Calculated densities of crystals of two elements

Using RPBE in the unnamed code, we calculated the densities of 12 crystals of two elements, and the results are collected in the table below. Unlike the other columns, the mean atomic mass was not calculated but simply read off the chemical formula.

```
crystal	mean atomic mass (u)	density (g/cm³)
PbTe (rock salt)	167	7.5
HfPd (CsCl type)	142	12.5
LaTe (rock salt)	133	6.3
LaSe (rock salt)	109	6.2
GaSb3 (Fm-3m)	109	6.8
LaS (rock salt)	85	5.4
AlRu (CsCl type)	64	7.7
ScAs (rock salt)	60	4.7
BAs (zinc blende)	43	5.0
TiAl (WC type)	37	3.6
TiH (rock salt)	24	4.3
LiH (rock salt)	4	0.8
```

A higher density tends to go with a higher mean atomic mass in this table. The trend is not without exceptions. The density of AlRu is higher than that of LaTe, 7.7 g/cm³ compared with 6.3 g/cm³, but the mean atomic mass of AlRu is lower: 64 u against 133 u.

Although its atoms are heavier, LaTe is less dense than AlRu. This comes down entirely to space: each atom in LaTe occupies 35.1 Å³, compared with 13.8 Å³ in AlRu. No crystal in the table has a density above that of HfPd, which comes to 12.5 g/cm³, and none falls below that of LiH, at 0.8 g/cm³.